Lattice parameter a and Fermi velocity of crystals of space group F-43m

Take 11 crystals of space group F-43m. Their lattice parameter a and Fermi velocity were worked out with r2SCAN in the unnamed code, and that is what the table shows. Unlike the other columns, the mean atomic mass follows from the formula alone.

```
crystal	a (Å)	mean Fermi velocity (×10⁵ m/s)	mean atomic mass (u)
FeCoNi2	5.606	2.84	58
Fe2CoGe	5.693	3.67	61
FeCoPd2	6.021	3.03	82
FeCoPt2	6.073	3.77	126
AlNiAgPt	6.101	6.03	97
MnCoAuGe	6.210	5.30	96
TiIrWMo	6.245	3.76	130
InAgPdRe	6.481	6.70	129
In2NiAg	6.597	8.66	99
LiCdAuSn	6.747	10.82	109
LiInAuSn	6.890	9.24	109
```

There is a tendency here: where the lattice parameter a is larger, the Fermi velocity is usually higher too. The tendency does not hold for every pair. TiIrWMo has the larger lattice parameter a (6.245 Å against 6.101 Å for AlNiAgPt), yet its Fermi velocity of 3.76 ×10⁵ m/s is lower than that of AlNiAgPt, at 6.03 ×10⁵ m/s. Take FeCoNi2 2.84 ×10⁵ m/s, FeCoPd2 3.03 ×10⁵ m/s, FeCoPt2 3.77 ×10⁵ m/s: only one element changes, down its group, and the Fermi velocity climbs steadily along the way. If you split the table, the 4 crystals that contain iron come to a mean Fermi velocity of 3.33 ×10⁵ m/s, and the rest to 7.22 ×10⁵ m/s. If you run down the column, LiCdAuSn has the highest Fermi velocity at 10.82 ×10⁵ m/s, and FeCoNi2 has the lowest at 2.84 ×10⁵ m/s.